**Crystals of space group Pna2_1: lattice parameter c, formation energy and lattice parameter b**

The table below gives calculated values of the lattice parameter c, formation energy and lattice parameter b for 15 crystals of space group Pna2_1. All calculations used PET-OMAD-S as implemented in UPET.

| crystal | c (Å) | formation energy (eV/atom) | b (Å) |
|---|---|---|---|
| BeSiN2 | 4.674 | -1.37 | 5.74 |
| ZnSiN2 | 5.024 | -0.93 | 6.25 |
| ScBN2 | 4.600 | -1.30 | 6.39 |
| ZnGeN2 | 5.186 | -0.34 | 6.41 |
| MgSiN2 | 4.995 | -1.31 | 6.48 |
| MgGeN2 | 5.180 | -0.71 | 6.62 |
| InAlN2 | 5.368 | -0.75 | 6.64 |
| ZnSnN2 | 5.467 | -0.08 | 6.72 |
| GaInN2 | 5.451 | -0.30 | 6.74 |
| ScGaN2 | 5.128 | -1.16 | 6.78 |
| ScInN2 | 5.501 | -0.89 | 7.05 |
| MgSiP2 | 6.330 | -0.41 | 8.04 |
| MgSiAs2 | 6.610 | -0.28 | 8.30 |
| LiInSe2 | 6.814 | -0.84 | 8.41 |
| MgSiSb2 | 7.178 | -0.02 | 8.93 |

There is a clear tendency for the lattice parameter c to be larger in crystals whose formation energy is higher. For GaInN2 and LiInSe2, the trend does not hold: the formation energy is -0.30 eV/atom for GaInN2 and -0.84 eV/atom for LiInSe2, whereas the lattice parameter c is 5.451 Å and 6.814 Å, respectively, so the lattice parameter c of GaInN2 is smaller.